Table lists 10 crystals that contain iron with formation energy, net spin moment per atom outside the frozen 4f shells and volume per atom, calculated with PBE in VASP 6.6.1. The mean atomic mass needs no calculation and is given from the formula.

```
crystal      structure  mean atomic mass (u)  formation energy (eV/atom)  net moment per atom, without frozen 4f (μB)  volume per atom (Å³)
Ho2ErFeB7         Cmcm                  57.1                       −0.63                                         0.00                 11.14
Tm3FeCo2Si6       Immm                  70.8                       −0.63                                         0.00                 15.37
Nd3Fe3Sb7       P6_3/m                 111.7                       −0.56                                         0.50                 24.78
DyFe2SiC          Cmcm                  62.9                       −0.54                                         0.00                 13.17
Ho2Fe4Si5         Ibam                  63.1                       −0.42                                         0.47                 14.32
ErFe6Co6B6        R-3m                  48.5                       −0.29                                         0.54                  9.93
SmFe4Co5Ge4     I4/mcm                  68.5                       −0.26                                         0.57                 13.19
PrMn4Fe2Ge6       Cmm2                  69.9                       −0.25                                         0.00                 14.77
SmCr2Fe4Sb6       Cmcm                  92.9                        0.00                                         1.05                 18.38
Nd3Cd6FeCo8       Cmmm                  90.8                        0.06                                         0.66                 17.89
```

- Averaged over the 3 crystals that contain silicon, the net spin moment per atom outside the frozen 4f shells is 0.16 μB. Over the rest it is 0.47 μB.
- Where the formation energy is higher, the net spin moment per atom outside the frozen 4f shells is mostly larger too.
- PrMn4Fe2Ge6 and Nd3Fe3Sb7 go against the trend. Formation energy: −0.25 eV/atom and −0.56 eV/atom. Net spin moment per atom outside the frozen 4f shells: 0.00 μB and 0.50 μB, so the net spin moment per atom outside the frozen 4f shells of PrMn4Fe2Ge6 is smaller.